The table lists the mean nearest-neighbour distance and density of 19 crystals that contain nitrogen, as calculated with HSE06 in the unnamed code. No calculation is involved in the mean atomic mass, which is fixed by the formula.

```
crystal       structure  mean atomic mass (u)  mean nearest-neighbour distance (Å)  density (g/cm³)
InN         zinc blende                  64.4                                 2.16             6.92
NbN           NiAs type                  53.5                                 2.22             8.35
Si3Sn3N8             Cc                  39.5                                 1.80             4.93
WMoN2             P-6m2                  77.0                                 2.16            12.82
NbMo2N3          P6_322                  54.5                                 2.17             9.02
Ta5NbN6           P-62m                  90.1                                 2.19            14.27
Si2GeSn3N8           Cm                  42.6                                 1.91             6.52
Sc4AlInN6          Cmmm                  33.8                                 2.16             5.07
LaN            P6_3/mmc                  76.5                                 2.47             5.96
MoN           NiAs type                  55.0                                 2.15             9.38
Hf2N               Pnnm                 123.7                                 2.23            13.37
Si3Ge3N8             Cc                  29.6                                 1.75             4.32
Ti3CrN4           Pm-3m                  31.5                                 2.10             5.68
Nb5MoN6           P-31m                  53.7                                 2.20             8.52
Si3GeSn2N8           Cc                  36.2                                 1.78             4.77
VMoN2             P-6m2                  43.7                                 2.09             7.98
Si3Sn3N8           Imm2                  39.5                                 1.89             6.19
TiCr3N4           Pm-3m                  32.5                                 2.09             5.94
TiN           rock salt                  30.9                                 2.10             5.52
```

The largest mean nearest-neighbour distance in the table is found for LaN (2.47 Å), the smallest for Si3Ge3N8 (1.75 Å). In general, the mean nearest-neighbour distance is larger where the mean atomic mass is higher. One exception is given by Si3Sn3N8 (Cc) and TiN, with values of mean atomic mass of 39.5 u and 30.9 u and values of mean nearest-neighbour distance of 1.80 Å and 2.10 Å. Here the crystal with the higher mean atomic mass, Si3Sn3N8 (Cc), has the smaller mean nearest-neighbour distance.